The table lists elastic constant C44, elastic constant C11 and bulk modulus for 11 crystals of two elements. All values were calculated with PBEsol in the unnamed plane-wave code.

```
crystal,C44 (GPa),C11 (GPa),bulk modulus (GPa)
Cr3B2 (P4/mbm),238,623.72,321.40
Ta8W (I4/mmm),80,319.75,218.10
V7Fe (I4/mmm),36,281.47,212.68
ZrMn2 (cubic Laves),46,269.31,200.11
In2O3 (P-3m1),62,262.36,143.91
Hf3N4 (I-43d),47,150.11,138.22
AuSi (NiAs type),13,149.66,123.84
LaCu2 (P6/mmm),24,118.42,76.06
CuSe (zinc blende),17,88.66,81.65
BaBr2 (P-62m),16,50.36,32.22
BaBi (P-6m2),17,44.96,28.27
```

The bulk modulus is highest for Cr3B2 (321.40 GPa) and lowest for BaBi (28.27 GPa). The bulk modulus and the elastic constant C11 tend to go together. A higher bulk modulus usually comes with a higher elastic constant C11. One exception is CuSe against LaCu2. CuSe has the higher bulk modulus (81.65 GPa against 76.06 GPa), but its elastic constant C11 is lower: 88.66 GPa against 118.42 GPa.